We begin with a table of 9 point defects in crystals that contain aluminium. It shows the maximum gap near the Fermi level and defect formation energy of each crystal, calculated in CP2K with PBE.

```
crystal	crystal structure	defect	max. gap near the Fermi level (eV)	defect formation energy (eV)
Al6C3N2	R-3m	N-on-Al antisite (next to 1 C and 3 N), cell of 33 atoms	0.889	5.22
GaAlN2	P3m1	N vacancy (next to 1 Al and 3 Ga), cell of 31 atoms	1.849	3.70
Sc4AlN5	C2/m	N vacancy (next to 6 Sc), cell of 29 atoms	0.518	3.58
ScAlIn4N6	Cm	Cu interstitial, cell of 37 atoms	0.634	3.06
Al3Sb2As	P-4m2	H interstitial, cell of 25 atoms	0.680	1.54
Al2GaInP4	P-42m	Li interstitial, cell of 33 atoms	1.462	0.66
Al2In3As3P2	R3m	In-on-Al antisite (next to 3 As and 1 P), cell of 30 atoms	0.248	0.55
AlGaInP3	Imm2	In-on-Ga antisite, cell of 30 atoms	1.422	0.42
AlGa3O6	R3	Al-on-Ga antisite (site 3 of 3), cell of 40 atoms	3.017	-2.90
```

Of the crystals in the table, the Al-on-Ga antisite in AlGa3O6 has the largest maximum gap near the Fermi level, 3.017 eV, and the In-on-Al antisite in Al2In3As3P2 has the smallest, 0.248 eV. For the crystals listed, defect formation energy and maximum gap near the Fermi level appear to be unrelated. All defects in this section are neutral. Their energies are given for atoms exchanged with the pure elements.